Calculated formation energy and band gap of crystals that contain magnesium

The formation energy and band gap shown here for 7 crystals that contain magnesium were not measured but calculated, with PBE as implemented in GPAW. The mean atomic mass required no calculation of the crystal and was obtained from the formula alone. Band gaps calculated with PBE are usually smaller than measured ones.

<table>
<tr><th>crystal</th><th>structure</th><th>formation energy (eV/atom)</th><th>mean atomic mass (u)</th><th>band gap (eV)</th></tr>
<tr><td>MgNb2O6</td><td>P4_2/mnm</td><td>−2.72</td><td>34.0</td><td>2.168</td></tr>
<tr><td>MgCdSn2O6</td><td>Pmc2_1</td><td>−1.69</td><td>47.0</td><td>1.363</td></tr>
<tr><td>MgTiCu2O4</td><td>P-6m2</td><td>−1.60</td><td>32.9</td><td>0.000</td></tr>
<tr><td>Mg6AlB3S12</td><td>Pm</td><td>−1.02</td><td>26.8</td><td>2.068</td></tr>
<tr><td>Mg2Cd2HgSe5</td><td>P3m1</td><td>−0.80</td><td>86.9</td><td>0.344</td></tr>
<tr><td>MgPb2Te2Se</td><td>I4mm</td><td>−0.57</td><td>128.8</td><td>0.269</td></tr>
<tr><td>MgZrHg6</td><td>P-6m2</td><td>−0.06</td><td>164.9</td><td>0.000</td></tr>
</table>

The formation energy was highest for MgZrHg6, at −0.06 eV/atom, and lowest for MgNb2O6, at −2.72 eV/atom. The formation energy and the mean atomic mass tended to rise together: where the formation energy was higher, the mean atomic mass was usually higher as well.

An exception to this tendency was Mg6AlB3S12: its formation energy was higher than that of MgNb2O6 (−1.02 eV/atom against −2.72 eV/atom), yet its mean atomic mass was lower (26.8 u against 34.0 u). Among the crystals in the table, 3 contain oxygen. Their mean formation energy was −2.00 eV/atom, while that of the others was −0.61 eV/atom.